The table lists the band gap and formation energy of 10 crystals of space group R3m, calculated with RPBE in SIESTA 5.4.2.

| crystal | band gap (eV) | formation energy (eV/atom) |
|---|---|---|
| ZrTaC | 0.000 | -0.60 |
| TiTaC | 0.000 | -0.63 |
| GeSn6Pb9 | 0.000 | 0.16 |
| ScGaO3 | 1.862 | -2.37 |
| GeSn6C9 | 0.000 | 1.06 |
| ZrSi3C4 | 1.104 | -0.08 |
| CsLaNF | 1.788 | -1.93 |
| HfTaC | 0.000 | -0.61 |
| Mg4Se3S | 2.650 | -1.29 |
| ZnHgTeSe | 0.000 | -0.43 |

- The formation energy of GeSn6C9 is the highest in the table, at 1.06 eV/atom, and that of ScGaO3 the lowest, at -2.37 eV/atom.
- The formation energy and the band gap broadly run in opposite directions: crystals with a higher formation energy generally have a smaller band gap.
- For ZrSi3C4 and TiTaC the order is different: ZrSi3C4 has the higher formation energy (-0.08 eV/atom versus -0.63 eV/atom), while its band gap (1.104 eV) is larger than that of TiTaC (0.000 eV).
- Moving one element down its group gives TiTaC -0.63 eV/atom, ZrTaC -0.60 eV/atom, HfTaC -0.61 eV/atom, and the formation energy does not change in one direction.